# Young's modulus, band gap and volume per atom in crystals of four elements

For 10 crystals of four elements, the Young's modulus, band gap and volume per atom given below were obtained from r2SCAN+D3(BJ)-ATM calculations performed in the unnamed plane-wave code. The column for mean atomic mass is derived from the formula and does not depend on the calculations.

| crystal | mean atomic mass (u) | Young's modulus (GPa) | band gap (eV) | volume per atom (Å³) |
|---|---|---|---|---|
| GaIn3BiAs3 (Amm2) | 105.99 | 62 | 0.00 | 29.0 |
| GaIn3As3P (Amm2) | 83.74 | 86 | 0.39 | 26.0 |
| MgZn3Sn2O8 (R-3m) | 41.85 | 156 | 1.39 | 11.4 |
| MgZnSnO4 (Imma) | 38.91 | 167 | 1.60 | 11.3 |
| YScInN3 (Imm2) | 48.45 | 282 | 1.60 | 12.8 |
| BaLi2GeSe4 (I-42m) | 67.47 | 51 | 1.74 | 25.4 |
| SiGeSn2O8 (Imm2) | 38.84 | 284 | 2.62 | 10.3 |
| LaSc2BiO6 (R3) | 53.38 | 175 | 3.41 | 13.4 |
| LaLuSc2O6 (R3) | 49.98 | 197 | 4.86 | 12.9 |
| MgZnAl4O8 (F-43m) | 23.26 | 279 | 5.32 | 9.4 |

The lowest Young's modulus in the table is that of BaLi2GeSe4 (51 GPa), and the highest Young's modulus is that of SiGeSn2O8 (284 GPa). Crystals with a higher mean atomic mass tend to have a lower Young's modulus. YScInN3 and MgZnSnO4 depart from this tendency. YScInN3 has the higher mean atomic mass (48.45 u against 38.91 u), yet its Young's modulus (282 GPa) is higher than that of MgZnSnO4 (167 GPa).